The table lists the volume per atom and density of 20 crystals that contain strontium, calculated with r2SCAN+rVV10 in the unnamed code. The mean atomic mass is not a result of the calculations but follows from the formula.

| crystal | structure | volume per atom (Å³) | density (g/cm³) | mean atomic mass (u) |
|---|---|---|---|---|
| SrPbO2 | P4mm | 17.467 | 7.768 | 82 |
| BaSrHfSnO6 | Pmmm | 13.878 | 7.396 | 62 |
| SrLuFe2O5 | P4/mmm | 11.867 | 7.063 | 50 |
| SrHfAl2O6 | R32 | 10.095 | 6.844 | 42 |
| SrRhGe3 | I4mm | 19.893 | 6.818 | 82 |
| Sr2ZrPbO6 | Amm2 | 14.603 | 6.478 | 57 |
| Sr2LiReO6 | Fm-3m | 11.912 | 6.473 | 46 |
| SrLaNb2O6 | I-42m | 13.050 | 6.468 | 51 |
| Sr2LiReO6 | P4/mmm | 12.018 | 6.417 | 46 |
| Sr2Bi2Te5 | P-3m1 | 36.914 | 6.154 | 137 |
| Ba4SrZr5O15 | Cmmm | 14.630 | 6.052 | 53 |
| SrZrO3 | Imma | 13.813 | 5.454 | 45 |
| BaSr5GaBiO2 | P4/mmm | 27.428 | 5.365 | 89 |
| SrRu2O6 | P-31m | 13.364 | 5.326 | 43 |
| Sr2ZrTiO6 | P4mm | 13.077 | 5.210 | 41 |
| SrO | rock salt | 16.981 | 5.066 | 52 |
| SrTiAl2O6 | P4/mmm | 9.735 | 4.869 | 29 |
| BaSrNi2S6 | P-3m1 | 20.590 | 4.312 | 53 |
| BaSrCa2N2Cl2 | R3m | 21.555 | 3.891 | 51 |
| BaSr3Si8 | R32 | 23.644 | 3.657 | 52 |

- Sr2Bi2Te5 has the largest volume per atom in the table, 36.914 Å³, and SrTiAl2O6 the smallest, 9.735 Å³.
- The table shows a tendency for the mean atomic mass to increase with the volume per atom.
- BaSrCa2N2Cl2 breaks the pattern relative to BaSrHfSnO6. Its volume per atom is larger (21.555 Å³ against 13.878 Å³), and still its mean atomic mass is lower (51 u against 62 u).
- Likewise, SrRu2O6 shows a larger volume per atom than SrLuFe2O5 (13.364 Å³ versus 11.867 Å³) and still has a mean atomic mass (43 u) that is lower than that of SrLuFe2O5 (50 u).
- Crystals that contain oxygen (15 of them) reach a mean volume per atom of 14.261 Å³, against 24.519 Å³ for the rest.